Table of electronic permittivity and band gap for crystals that contain yttrium

In this experiment 6 crystals that contain yttrium were calculated with PBEsol in VASP, and their electronic permittivity and band gap are set out below.

```
crystal   structure  electronic relative permittivity  band gap (eV)
YAl2InN4       P2/m                               8.0           1.39
YScIn2N4       Pmm2                               9.3           1.43
Ba2YNbO6      Fm-3m                               4.9           2.99
LaYGa2O6      I-42m                               4.9           3.63
YH3O3          P6_3                               3.5           4.00
YScO3           R32                               4.5           4.36
```

The largest band gap belongs to YScO3 (4.36 eV) and the smallest to YAl2InN4 (1.39 eV). On the whole, the band gap is smaller where the electronic permittivity is higher. A departure from this is found for YScIn2N4 and YAl2InN4. Although the electronic permittivity of YScIn2N4 is higher (9.3 versus 8.0), its band gap is larger (1.43 eV versus 1.39 eV).